This table gives calculated maximum gap near the Fermi level, change in volume per atom and distance to the site's neighbours of 11 point defects in crystals that contain gallium. The calculations were done with PBE in VASP.

\begin{tabular}{lrrrrr}
\hline
crystal & crystal structure & defect & max. gap near the Fermi level (eV) & change in volume (\%) & mean distance to neighbours (Å) \\
\hline
Al3Ga2InN6 & P3m1 & Si-doped, cell of 36 atoms & 0.57 & 0.1 & 1.806 \\
ScAlGa2O6 & R3 & Si-doped, cell of 40 atoms & 3.31 & 0.4 & 1.844 \\
AlGaO3 & C2/m & 25\% Mg & 2.97 & 1.3 & 1.941 \\
Ga3AlN4 & Pm & 16.7\% Sn & 1.45 & 6.1 & 2.133 \\
AlGa2N3 & R3 & Cd-doped, cell of 24 atoms & 1.85 & 3.9 & 2.213 \\
Al2GaBP4 & Pm & Te-doped, cell of 32 atoms & 0.88 & 2.2 & 2.311 \\
Ga2Se3 & Cc & 25\% Si & 0.42 & 2.6 & 2.378 \\
Ga8AsP7 & F-43m & 7.14\% Si & 1.13 & 0.5 & 2.404 \\
GaAlP2 & P-4m2 & Mg-doped, cell of 24 atoms & 1.42 & 1.5 & 2.511 \\
Al3GaSb2P2 & P-4m2 & Sn-doped, cell of 32 atoms & 0.59 & 2.3 & 2.632 \\
Al2Ga3Sb5 & Cm & 16.7\% Mg & 0.38 & 1.2 & 2.787 \\
\hline
\end{tabular}

Knowing the change in volume per atom of a crystal in this table says little about its distance to the site's neighbours.